## Films with (110) faces: mean nearest-neighbour distance, surface energy and work function

This table contains calculated values of the mean nearest-neighbour distance, surface energy and work function for 13 films with (110) faces. The calculations were made with PBEsol in the unnamed code.

| crystal | crystal structure | film | mean nearest-neighbour distance (Å) | surface energy (J/m²) | work function (eV) |
|---|---|---|---|---|---|
| MoB4(110) | Immm | 12.6 Å | 1.84 | 2.267 | 5.149 |
| IrO2(110) | rutile | 12.6 Å | 1.95 | 1.708 | 6.001 |
| Ta2V3CN4(110) | I4/mmm | 4.2 Å | 2.04 | 1.328 | 3.485 |
| NbVN2(110) | Cmc2_1 | 7.9 Å | 2.05 | 3.284 | 2.947 |
| TiVC2(110) | P4/mmm | 16.8 Å | 2.06 | 1.545 | 4.168 |
| Fe5Co4Ni(110) | P4/mmm | 7.9 Å | 2.38 | 2.521 | 4.959 |
| CoCu2(110) | I4/mmm | 6.9 Å | 2.39 | 2.141 | 4.705 |
| PdPtSiGe(110) | Pmc2_1 | 9.3 Å | 2.44 | 1.181 | 4.829 |
| GaPt(110) | P2_13 | 3.5 Å | 2.48 | 1.375 | 4.712 |
| ScNiSb(110) | half-Heusler | 6.4 Å | 2.53 | 1.603 | 4.052 |
| AlSb(110) | zinc blende | 6.5 Å | 2.66 | 0.661 | 4.971 |
| SrCu2Sb2(110) | P4/nmm | 6.8 Å | 2.72 | 0.699 | 4.112 |
| YPtSb(110) | half-Heusler | 13.9 Å | 2.76 | 1.314 | 3.625 |

The mean nearest-neighbour distance mostly decreases as the surface energy increases. An exception is CoCu2(110): its surface energy is higher than that of Ta2V3CN4(110) (2.141 J/m² against 1.328 J/m²), yet its mean nearest-neighbour distance is larger (2.39 Å against 2.04 Å). The mean nearest-neighbour distance ranges from 1.84 Å for MoB4(110) to 2.76 Å for YPtSb(110). A similar surface energy does not imply a similar mean nearest-neighbour distance: Ta2V3CN4(110) and YPtSb(110) have 1.328 J/m² and 1.314 J/m² but 2.04 Å and 2.76 Å.